## Table of density of states near the Fermi level, volume per atom and density for crystals that contain mercury

The table lists the density of states near the Fermi level, volume per atom and density of 8 crystals that contain mercury, calculated with PBEsol in Quantum ESPRESSO. The mean atomic mass in the table was obtained from the chemical formula and was not a result of the calculations.

| crystal | DOS within 0.2 eV of the Fermi level (states/eV per atom) | mean atomic mass (u) | volume per atom (Å³) | density (g/cm³) |
|---|---|---|---|---|
| NiHg3 (Cu3Au type) | 0.480 | 165 | 18.058 | 15.183 |
| NbHg (Pmma) | 0.842 | 147 | 18.427 | 13.224 |
| ZnBeHg2 (P2_1) | 0.276 | 119 | 17.654 | 11.183 |
| Hg2O (Pn-3m) | 0.215 | 139 | 22.594 | 10.220 |
| Hg4Se3S (Pm-3m) | 0.510 | 134 | 22.193 | 10.020 |
| Ga2Hg (antifluorite) | 0.352 | 113 | 21.675 | 8.684 |
| Hg2PF (R3m) | 0.215 | 113 | 23.109 | 8.105 |
| TlHgBr3 (cubic perovskite) | 0.163 | 129 | 32.575 | 6.573 |

Of the crystals in the table, TlHgBr3 had the largest volume per atom (32.575 Å³) and ZnBeHg2 the smallest volume per atom (17.654 Å³). When the crystals were compared pairwise, the one with the larger volume per atom usually had the lower density. An exception was Hg2O, whose volume per atom of 22.594 Å³ exceeded the 21.675 Å³ of Ga2Hg, while its density of 10.220 g/cm³ was higher than the 8.684 g/cm³ of Ga2Hg. Despite taking up more volume per atom, Hg2O is denser than Ga2Hg. Its atoms weigh 139 u on average, compared with 113 u for Ga2Hg, and this accounts for the difference.